# A table of distance to the site's neighbours and density of states near the Fermi level for point defects in crystals that contain tungsten

We calculated the distance to the site's neighbours and density of states near the Fermi level of 11 point defects in crystals that contain tungsten with r2SCAN, using VASP. The table shows the results.

| crystal | crystal structure | defect | mean distance to neighbours (Å) | DOS within 0.4 eV of the Fermi level (states/eV per atom) |
|---|---|---|---|---|
| TaNb2Ru2W | P4mm | Hf-doped, cell of 24 atoms | 2.799 | 0.775 |
| TiAl6W | C2/m | Ga-doped, cell of 24 atoms | 2.783 | 0.237 |
| Ru6WMo | P-6m2 | 5.56% Ag | 2.757 | 0.855 |
| NbWSi4 | C2/m | 4.17% Ga | 2.672 | 0.264 |
| W3MoSi6Ge2 | Imm2 | 16.7% Zn | 2.661 | 0.314 |
| WP | WC type | 25% S | 2.458 | 0.353 |
| W3Mo5N8 | P-6m2 | 4.17% S | 2.320 | 0.400 |
| NbW2CN2 | Amm2 | 25% O | 2.259 | 0.375 |
| IrWO4 | I4_1md | 25% Sb | 2.151 | 0.453 |
| TaVWN3 | P-6 | 16.7% Nb | 2.146 | 0.524 |
| Ti3WC4 | R-3m | 8.33% V | 2.133 | 0.299 |

For these crystals, knowing the density of states near the Fermi level says little about the distance to the site's neighbours. Ru6WMo with 5.56% Ag has the highest density of states near the Fermi level in the table, 0.855 states/eV per atom, and Ga-doped TiAl6W has the lowest, 0.237 states/eV per atom.